Calculations with PBEsol, carried out in SIESTA 5.4.2, yielded the formation energy, band gap and density of the 8 crystals that contain sulfur shown in the table.

| crystal | structure | formation energy (eV/atom) | band gap (eV) | density (g/cm³) |
|---|---|---|---|---|
| KCu3S2 | C2/m | -0.53 | 0.57 | 4.731 |
| ZnInCdCuS4 | I-4 | -0.63 | 0.67 | 4.661 |
| MgPbS2 | P3m1 | -0.86 | 1.07 | 4.330 |
| AlGaTeS2 | Cc | -0.75 | 1.85 | 3.805 |
| BaRuSO2 | P4/mmm | -1.42 | 0.00 | 6.415 |
| Mg2HgSe2S | Cmc2_1 | -0.96 | 1.61 | 4.643 |
| CdHg4Se4S | Imm2 | -0.33 | 0.00 | 7.400 |
| Zn2Hg2SnS5 | Imm2 | -0.48 | 0.86 | 5.746 |

Crystals with a higher density tend to have a smaller band gap. The tendency is not followed by Mg2HgSe2S and MgPbS2. Although the density of Mg2HgSe2S is higher (4.643 g/cm³ against 4.330 g/cm³), its band gap is larger than that of MgPbS2 (1.61 eV against 1.07 eV). Averaged over the 3 crystals that contain mercury, the density is 5.930 g/cm³, compared with 4.788 g/cm³ for the rest of the table.